Below are 7 crystals of space group Cmc2_1 that contain nitrogen with their band gaps, as calculated using VASP 6.6.1 with PBEsol. The mean atomic mass is not a calculated result. It follows directly from the formula.

| crystal | mean atomic mass (u) | band gap (eV) |
|---|---|---|
| Si3N2O3 | 20.03 | 3.02 |
| BaSrSi2N4 | 42.14 | 2.76 |
| CuSi2N3 | 26.96 | 2.62 |
| Mg2AsN3 | 27.59 | 2.57 |
| In2BN3 | 47.08 | 0.96 |
| NbVN2 | 42.97 | 0.00 |
| Nb3N2O3 | 44.34 | 0.00 |

Band gap and mean atomic mass tend to move in opposite directions here, with some exceptions. Against the tendency, In2BN3 shows a larger band gap than NbVN2 (0.96 eV vs. 0.00 eV), while its mean atomic mass is higher (47.08 u vs. 42.97 u).